We calculated the maximum gap near the Fermi level and maximum atomic spin moment of 16 point defects in crystals that contain oxygen with PBEsol in CP2K 2026.2. The results are collected in the table below. All structures had first been relaxed with HSE06. The properties were then calculated with another method.

| crystal | crystal structure | defect | max. gap near the Fermi level (eV) | max. spin moment of an atom (μB) |
|---|---|---|---|---|
| SiO2 | P3_221 | Mg-doped, cell of 27 atoms | 4.60 | 0.481 |
| MgO | rock salt | 6.25% Nb | 4.32 | 2.911 |
| MgSiO3 | C2/c | B-doped, cell of 40 atoms | 4.26 | 0.742 |
| Al2O3 | Pbcn | Sn-doped, cell of 40 atoms | 3.41 | 0.761 |
| Li2O | antifluorite | Hg-doped, cell of 48 atoms | 2.21 | 0.373 |
| Sr2Hf3O8 | C2/m | P-doped, cell of 26 atoms | 2.13 | 0.829 |
| BaWO4 | I4_1/a | P-doped, cell of 24 atoms | 2.01 | 0.755 |
| SrCa4O5 | C2/m | P-doped, cell of 30 atoms | 1.97 | 0.739 |
| Sc6TeO12 | R-3 | Pb-doped, cell of 38 atoms | 1.71 | 0.738 |
| TaGaO4 | P2/c | P-doped, cell of 24 atoms | 1.24 | 0.477 |
| TiO2 | I4_1/amd | Bi-doped, cell of 30 atoms | 1.18 | 0.251 |
| Sr2SnO4 | Cmce | P-doped, cell of 28 atoms | 1.15 | 0.579 |
| SrTiO3 | I4/mcm | C-doped, cell of 40 atoms | 0.84 | 1.522 |
| MnNiHO3 | Cmc2_1 | Au-doped, cell of 24 atoms | 0.79 | 3.788 |
| HfNb3O6 | R-3 | As-doped, cell of 40 atoms | 0.72 | 0.327 |
| V2O5 | C2/c | 3.33% N | 0.65 | 0.870 |

Knowing the maximum atomic spin moment of a crystal in this table does not tell us much about its maximum gap near the Fermi level. Among these crystals, the maximum gap near the Fermi level ranges from 0.65 eV for V2O5 with 3.33% N to 4.60 eV for Mg-doped SiO2. The maximum atomic spin moment of Mg-doped SiO2 is 0.481 μB and that of P-doped TaGaO4 is 0.477 μB, almost the same. Their maximum gaps near the Fermi level, 4.60 eV and 1.24 eV, differ clearly.